## Calculated minimum direct gap, isotopically pure lattice thermal conductivity at 300 K and density of crystals of space group Pmm2

For 6 crystals of space group Pmm2, we calculated the minimum direct gap, isotopically pure lattice thermal conductivity at 300 K and density with PBEsol in VASP, and the results are collected in the table below.

```
crystal   minimum direct gap (eV)  lattice thermal conductivity at 300 K, single isotopes (W/(m K))  density (g/cm³)
Al3InN4                       2.0                                                                81             4.52
Zn4SeS3                       1.7                                                                21             4.54
Al3InP4                       1.4                                                                26             3.08
Zn3CdTe4                      1.0                                                                 8             5.77
BeCdTeSe                      1.0                                                                10             5.49
Zn3CdO4                       0.2                                                                16             6.04
```

Of all entries, Al3InN4 has the largest minimum direct gap (2.0 eV) and Zn3CdO4 the smallest (0.2 eV). Crystals with a larger minimum direct gap tend to have a lower density. One departure from this trend involves Al3InN4 and Al3InP4: although the minimum direct gap of Al3InN4 is larger (2.0 eV versus 1.4 eV), its density, 4.52 g/cm³, is higher than that of Al3InP4, 3.08 g/cm³. For the 3 entries that contain cadmium, the mean minimum direct gap is 0.7 eV, against 1.7 eV for the others.